This table gives the density of states near the Fermi level and work function of 12 films with (10-10) faces, as obtained from PBEsol calculations carried out in CP2K 2026.2. We did not relax the structures again. They had already been relaxed with PBE.

```
crystal,crystal structure,film,DOS within 0.2 eV of the Fermi level (states/eV per atom),work function (eV)
CuAuSb2(10-10),P-3m1,3.8 Å,0.243,4.19
Al6CuPt2(10-10),P-3m1,7.2 Å,0.440,4.44
TiPdGe(10-10),P-62m,15.4 Å,0.752,4.33
Ta5Nb10As6N9(10-10),–,"7 Å, As at the surface",0.534,4.37
LiAg(10-10),R-3m,5.9 Å,0.380,3.75
LaY(10-10),NiAs type,12.7 Å,1.651,3.25
AgPt(10-10),R-3m,5.7 Å,0.701,5.07
Al3Ni2(10-10),P-3m1,10.5 Å,0.424,4.53
Fe2Ni(10-10),P-3m1,3.5 Å,1.233,3.88
WMoC2(10-10),P-3m1,10.1 Å,0.364,4.78
Hf3CN2(10-10),P-3m1,11.2 Å,0.235,4.06
RuRe(10-10),P-3m1,7.1 Å,0.952,4.94
```

The highest density of states near the Fermi level in the table belongs to LaY(10-10), with 1.651 states/eV per atom, and the lowest density of states near the Fermi level to Hf3CN2(10-10), with 0.235 states/eV per atom. No clear trend links the density of states near the Fermi level to the work function in this table.